## Comparing lattice parameter a and density among crystals of space group P-62m that contain silicon

The table summarizes optB86b-vdW results from VASP for the lattice parameter a and density of 8 crystals of space group P-62m that contain silicon.

| crystal | a (Å) | density (g/cm³) |
|---|---|---|
| Ti3Co3Si2Ge | 6.0114 | 6.330 |
| Ti3Co3Si2Sn | 6.0813 | 6.547 |
| Ti3Co3Si2Pb | 6.1598 | 7.530 |
| Ti2Si | 6.8558 | 4.400 |
| Mo2Si | 6.9205 | 8.342 |
| ZrHfRe2Si2 | 6.9617 | 12.177 |
| Sc2Si | 7.3093 | 3.290 |
| Zr2Si | 7.3540 | 5.948 |

- Among these crystals, Zr2Si has the largest lattice parameter a at 7.3540 Å, while Ti3Co3Si2Ge has the smallest at 6.0114 Å.
- Within this table, the lattice parameter a and the density show no clear relation to each other.
- The 3 crystals that contain cobalt have a mean lattice parameter a of 6.0842 Å, compared with 7.0803 Å for the rest.

It is worth keeping in mind that such calculations say nothing about whether every one of these crystals can be made. Some are known only on paper.